The table below gives the formation energy, band gap on the k-point mesh and volume per atom of 8 crystals that contain iron, calculated with PBE+U in VASP 6.6.1. Gaps under 0.1 eV are given as zero.

| crystal | structure | formation energy (eV/atom) | gap on the k-point mesh (eV) | volume per atom (Å³) |
|---|---|---|---|---|
| Rb3V2FeO8 | P-3m1 | −2.251 | 2.2 | 16.66 |
| CdFe4NiO8 | R3m | −1.582 | 2.0 | 11.55 |
| Mn2FeF10 | Pc | −2.574 | 1.4 | 13.89 |
| RbFeAs3O9 | P-6c2 | −1.753 | 1.3 | 16.68 |
| MnFe2O5 | Cmcm | −1.697 | 0.4 | 11.54 |
| Gd2Ga2Fe15C3 | R-3m | −0.117 | 0.0 | 12.48 |
| Gd2Fe15Cu2 | R-3m | 0.038 | 0.0 | 13.33 |
| Gd6Hf3FeW4 | P6_3/mmc | 0.281 | 0.0 | 22.67 |

If we sort the table by volume per atom, Gd6Hf3FeW4 comes out on top with 22.67 Å³ and MnFe2O5 at the bottom with 11.54 Å³. For this set of crystals, volume per atom and band gap on the k-point mesh appear to be unrelated.